# Crystals that contain gallium and their computed volume per atom and formation energy

The table below covers 17 crystals that contain gallium. For each one it gives the volume per atom and formation energy as I computed them with PET-OMAD-S in UPET 0.3.1.

| crystal | volume per atom (Å³) | formation energy (eV/atom) |
|---|---|---|
| ScGaN2 (P2/m) | 10.33 | −1.105 |
| ScGa2BN4 (Pm) | 10.40 | −0.836 |
| GaAl3N4 (P-43m) | 10.71 | −1.258 |
| YGaBN3 (P3m1) | 11.54 | −0.523 |
| GaCu7 (P2/m) | 11.72 | −0.037 |
| Y2Sc2Ga2InN7 (Imm2) | 11.82 | −1.085 |
| Y3Ga3In2N8 (Cm) | 12.21 | −0.651 |
| YGa2Sb2N5 (I-4m2) | 15.12 | −0.089 |
| Al2GaP3 (Imm2) | 20.35 | −0.511 |
| Ga6SbAs4P (P3m1) | 23.15 | −0.267 |
| Ga5InAs5P (P3m1) | 23.17 | −0.281 |
| KGa2In2 (I4/mmm) | 24.91 | −0.144 |
| AlGa2In3As6 (Cm) | 25.43 | −0.255 |
| Al2GaSb3 (Cm) | 28.93 | −0.118 |
| Al2GaSb3 (Imm2) | 28.93 | −0.118 |
| Al4Ga5InSb10 (Pm) | 29.36 | −0.111 |
| AlGaIn2Sb4 (I-4) | 31.55 | −0.094 |

In general, the volume per atom and the formation energy go up together here. Where the volume per atom is larger, the formation energy tends to be higher too. One case that doesn't fit is AlGa2In3As6 compared with GaCu7. The volume per atom of AlGa2In3As6 is 25.43 Å³ and that of GaCu7 is 11.72 Å³, but the formation energy of AlGa2In3As6 (−0.255 eV/atom) is lower than the −0.037 eV/atom of GaCu7.